Crystals that contain platinum and their maximum zone-centre phonon frequency without LO shift, minimum optical phonon frequency and formation energy

For 10 crystals that contain platinum, the maximum zone-centre phonon frequency without LO shift, minimum optical phonon frequency and formation energy were calculated with PBEsol, using VASP 6.6.1, and the results are collected in the following table.

```
crystal	structure	max. phonon at Γ, no LO shift (cm⁻¹)	min. optical phonon at Γ (cm⁻¹)	formation energy (eV/atom)
PtGeF6	R-3m	580	-48.75	-1.514
MgScPtSi	P6_3mc	343	39.55	-0.772
PdPtSi2	Pmn2_1	401	62.56	-0.693
PdPtSi2	P2_1/m	394	65.73	-0.695
FePtSi2	P2_1	387	89.15	-0.541
Mg2AgPt	P4/mmm	293	89.36	-0.533
BeGaPt2	Heusler	275	96.24	-0.553
Cd2Pt	antifluorite	142	125.99	-0.163
PtRu5	R32	252	140.45	0.005
NbInPt	half-Heusler	189	180.98	-0.425
```

The formation energy ranges from −1.514 eV/atom for PtGeF6 to 0.005 eV/atom for PtRu5. A tendency can be seen in the table: a higher minimum optical phonon frequency mostly comes with a higher formation energy. PdPtSi2 (P2_1/m) and PdPtSi2 (Pmn2_1) form an exception: with minimum optical phonon frequency values of 65.73 cm⁻¹ and 62.56 cm⁻¹, the formation energy of PdPtSi2 (P2_1/m) (−0.695 eV/atom) is lower than that of PdPtSi2 (Pmn2_1) (−0.693 eV/atom). A negative number in this phonon table stands for an imaginary frequency. It indicates that the crystal is not stable in the structure considered.